Calculated distance to the site's neighbours and change in volume per atom of point defects in crystals that contain tantalum

The table below lists the distance to the site's neighbours and change in volume per atom of 15 point defects in crystals that contain tantalum, as calculated with r2SCAN in the unnamed plane-wave code.

| crystal | crystal structure | defect | mean distance to neighbours (Å) | change in volume (%) |
|---|---|---|---|---|
| TaNO | C2/m | Ir-doped, cell of 36 atoms | 2.00 | −0.4 |
| Ta2O5 | Cmmm | 5% H | 2.01 | 0.2 |
| Hf2TaNbC4 | C2/m | 25% Y | 2.41 | 2.9 |
| TiTa2O6 | C2/m | 8.33% N | 2.00 | −0.2 |
| ZrTaC2 | R-3m | 6.25% W | 2.25 | −0.2 |
| TaMoCN | P3m1 | W-doped, cell of 32 atoms | 2.24 | −0.4 |
| Ta2Nb3C5 | R-3m | Zr-doped, cell of 40 atoms | 2.28 | 0.7 |
| TaPbSe2 | P-6m2 | 11.1% W | 2.56 | −0.3 |
| TaAl3 | I4/mmm | W-doped, cell of 36 atoms | 2.80 | −0.6 |
| Ta2GaC | P6_3/mmc | Zr-doped, cell of 32 atoms | 2.26 | 1.0 |
| TaWC | P3m1 | O-doped, cell of 27 atoms | 2.24 | 0.3 |
| Hf2Ta3Nb3C8 | Cm | 12.5% O | 2.36 | 0.0 |
| Ta2W2Si7Ge | Cm | Al-doped, cell of 48 atoms | 2.67 | 0.1 |
| Ti2TaNi6Pt3 | Pmm2 | 16.7% Cu | 2.67 | 1.2 |
| TaP | I4_1md | Sc-doped, cell of 36 atoms | 2.57 | 0.7 |

For these crystals, knowing the change in volume per atom tells us little about the distance to the site's neighbours.